The table lists the change in volume per atom and substitution energy of 16 point defects in crystals that contain ruthenium, which we calculate with PET-OMat-S in UPET 0.3.1.

```
crystal,crystal structure,defect,change in volume (%),substitution energy (eV)
RuReB4,P-6m2,"Mn-doped, cell of 24 atoms",-1.43,-0.01
InRu,CsCl type,"Ti-doped, cell of 32 atoms",-0.91,-1.98
Al3Ru2,I4/mmm,"Zn-doped, cell of 25 atoms",-0.01,1.33
VRu,CsCl type,"Mn-doped, cell of 32 atoms",0.06,-0.07
PtRu,P4/mmm,"Ir-doped, −1.6% biaxial strain in the (001) plane, cell of 32 atoms",0.11,0.03
RuGe,P2_13,"Os-doped, cell of 32 atoms",0.17,0.64
Ru,fcc,"Zn-doped, cell of 27 atoms",0.18,0.13
Ti2TaNbRu4,R-3m,"Zr-doped, cell of 32 atoms",0.56,-0.84
RuMo,WC type,"Au-doped, cell of 36 atoms",0.60,0.30
Ru2B3,P6_3/mmc,"Ag-doped, cell of 40 atoms",1.17,4.03
Al7CuRu8,I4/mmm,"In-doped, cell of 32 atoms",1.72,2.04
Co3Ru2Si5,P4/mmm,"Ga-doped, cell of 40 atoms",1.72,2.86
Co2NiRuSi8,P4/mmm,"Al-doped, cell of 24 atoms",3.37,2.00
Al3Rh2Ru,P4/mmm,"Pb-doped, cell of 24 atoms",3.53,3.51
RuB2,Pmmn,"Al-doped, cell of 24 atoms",4.94,1.90
RuTe2,Pa-3,"Bi-doped, cell of 24 atoms",6.75,2.24
```

The table shows a tendency for the substitution energy to increase with the change in volume per atom. A case that does not fit is the comparison of Zr-doped Ti2TaNbRu4 (change in volume per atom 0.56 %, substitution energy -0.84 eV) with Zn-doped Al3Ru2 (change in volume per atom -0.01 %, substitution energy 1.33 eV), where the larger change in volume per atom is accompanied by a lower substitution energy. Al-doped RuB2 and Ag-doped Ru2B3 contradict the tendency too. The change in volume per atom is 4.94 % for Al-doped RuB2 and 1.17 % for Ag-doped Ru2B3, so Al-doped RuB2 has the larger change in volume per atom, yet the substitution energy of Al-doped RuB2, at 1.90 eV, is lower than the value of 4.03 eV for Ag-doped Ru2B3. The mean substitution energy is 2.29 eV among the 3 crystals that contain aluminium and 0.86 eV among the others. The defects are neutral, and their energies refer to atoms exchanged with the pure elements.